## Calculated minimum direct gap, ionisation energy and electron affinity of films that contain calcium

This table shows the minimum direct gap, ionisation energy and electron affinity of 6 films that contain calcium. None of the values is measured: all were calculated in SIESTA 5.4.2 with LDA. These calculations start from structures that had been relaxed with PBEsol, not with the method used for the values themselves.

| crystal | crystal structure | film | minimum direct gap (eV) | ionisation energy (eV) | electron affinity (eV) |
|---|---|---|---|---|---|
| CaLiP(10-10) | P-62m | 12.0 Å | 1.195 | 2.592 | 1.397 |
| Rb2CaHfSe4(010) | C2/m | 8.1 Å | 2.102 | 4.557 | 2.455 |
| CaAlAs(11-20) | P3m1 | 5.9 Å | 0.327 | 3.824 | 3.537 |
| Ca2Si2As3Br3(010) | Cm | 8.2 Å | 1.116 | 5.506 | 4.390 |
| CaAl2Si2(11-20) | P-3m1 | 4.1 Å | 0.851 | 4.281 | 3.603 |
| CaMg3Si2(111) | – | 15 Å, Ca at the surface | 0.512 | 0.908 | 0.396 |

Among the crystals in the table, Ca2Si2As3Br3(010) has the largest electron affinity (4.390 eV), and CaMg3Si2(111) has the smallest electron affinity (0.396 eV). There is a tendency in the table for the ionisation energy to be higher where the electron affinity is larger. We should not read too much into this tendency. For CaAlAs(11-20) the electron affinity is 3.537 eV and for Rb2CaHfSe4(010) it is 2.455 eV, so CaAlAs(11-20) has the larger electron affinity. Its ionisation energy, however, is lower, at 3.824 eV against 4.557 eV.